## Computed net spin moment per atom and density of states near the Fermi level of films that contain germanium

We compute the net spin moment per atom and density of states near the Fermi level of 13 films that contain germanium with r2SCAN, using VASP, and collect the results in the table. A relaxation with PBEsol precedes these calculations and fixes the structures.

```
crystal         crystal structure    film  net moment per atom (μB)  DOS within 0.2 eV of the Fermi level (states/eV per atom)
Mn3Ge(0001)              P6_3/mmc   8.2 Å                     1.790                                                       0.73
MnPdGe(10-10)               P-62m  10.2 Å                     1.265                                                       0.35
FeGe(001)                   P2_13   4.6 Å                     1.213                                                       0.65
MnRh2Ge(110)              Heusler   6.4 Å                     1.187                                                       0.56
MgMnGe(100)                P4/nmm   9.6 Å                     1.071                                                       0.49
MnAlGe(100)                P4/nmm   5.8 Å                     1.045                                                       0.48
VGeSn(010)                   Fdd2   9.0 Å                     0.694                                                       0.68
CoPdGe(100)                P4/nmm   8.9 Å                     0.331                                                       0.49
VGe2(0001)                 P6_222  10.9 Å                     0.322                                                       0.57
LaFeGe3(100)                 I4mm   8.6 Å                     0.314                                                       0.42
Al2Ni9Ge(0001)              P-3m1  18.3 Å                     0.227                                                       0.65
CoRuSiGe(100)                P2_1   9.3 Å                     0.161                                                       0.47
VMo2Si5Ge(010)                 Cm   9.0 Å                     0.091                                                       0.49
```

We find no clear link between the net spin moment per atom and the density of states near the Fermi level in this set. Averaged over the 5 crystals that contain manganese, the net spin moment per atom comes to 1.272 μB, against 0.419 μB for the rest. The table places Mn3Ge(0001) at the top in net spin moment per atom, with 1.790 μB, and VMo2Si5Ge(010) at the bottom, with 0.091 μB.